Listed are 6 crystals of space group C2 and their minimum direct gaps. The calculations used GLLB-SC and were carried out in GPAW. Relaxation of the structures was done earlier, using LDA. The mean atomic mass is given for reference. It is derived from the formula, not computed.

```
crystal	mean atomic mass (u)	minimum direct gap (eV)
CdHg5Te6	156.7	0.8
Mg5CdTe6	83.3	2.1
Si3Ge3N8	29.6	5.1
Si2SnO6	30.1	6.7
SiGeO4	27.5	7.9
Si2CO6	18.2	10.5
```

- Among these crystals, Si2CO6 has the largest minimum direct gap (10.5 eV) and CdHg5Te6 the smallest minimum direct gap (0.8 eV).
- The minimum direct gap mostly runs against the mean atomic mass. A higher mean atomic mass usually comes with a smaller minimum direct gap.
- Compare Si2SnO6 with Si3Ge3N8. With 30.1 u against 29.6 u, Si2SnO6 has the higher mean atomic mass. Its minimum direct gap, however, is larger, at 6.7 eV against 5.1 eV.
- Crystals that contain oxygen, 3 in all, average 8.4 eV in minimum direct gap, against 2.7 eV for the rest.